### The shear modulus, Poisson's ratio and elastic constant C44 of crystals of space group P-6m2

In the following table you will find 16 crystals of space group P-6m2 together with their shear modulus, Poisson's ratio and elastic constant C44. All of these numbers were calculated with SevenNet-l3i5 in SevenNet.

| crystal | shear modulus (GPa) | Poisson's ratio | C44 (GPa) |
|---|---|---|---|
| MgAu4Ge | 5.13 | 0.475 | 2.4 |
| Sc2CdSnO6 | 28.72 | 0.394 | 46.8 |
| NbCo6Mo | 55.78 | 0.394 | 53.4 |
| Na2TaZnO4 | 15.04 | 0.390 | 21.1 |
| Na2NbZnO4 | 15.43 | 0.386 | 24.2 |
| Zn2PCl | 13.24 | 0.384 | 22.6 |
| Al5CuRu | 32.29 | 0.376 | 30.1 |
| CrMo3C2N2 | 98.20 | 0.374 | 55.1 |
| TaVN2 | 92.79 | 0.373 | 68.4 |
| TaVCo6 | 68.40 | 0.373 | 59.3 |
| Mo2AlC | 74.38 | 0.347 | 54.0 |
| Ca2Sc2As2C | 25.29 | 0.345 | 32.4 |
| TiNbN2 | 121.30 | 0.314 | 85.3 |
| TiNb2CN2 | 106.98 | 0.305 | 76.7 |
| TaNb2CN2 | 151.84 | 0.298 | 137.8 |
| TaNbC2 | 139.58 | 0.296 | 110.4 |

Of all the crystals here, TaNb2CN2 has the highest elastic constant C44 (137.8 GPa), while MgAu4Ge has the lowest (2.4 GPa). As a tendency, the elastic constant C44 and the shear modulus rise together in this table. Sc2CdSnO6 and Al5CuRu go against this: with 46.8 GPa against 30.1 GPa, Sc2CdSnO6 has the higher elastic constant C44, while its shear modulus (28.72 GPa) is lower than that of Al5CuRu (32.29 GPa).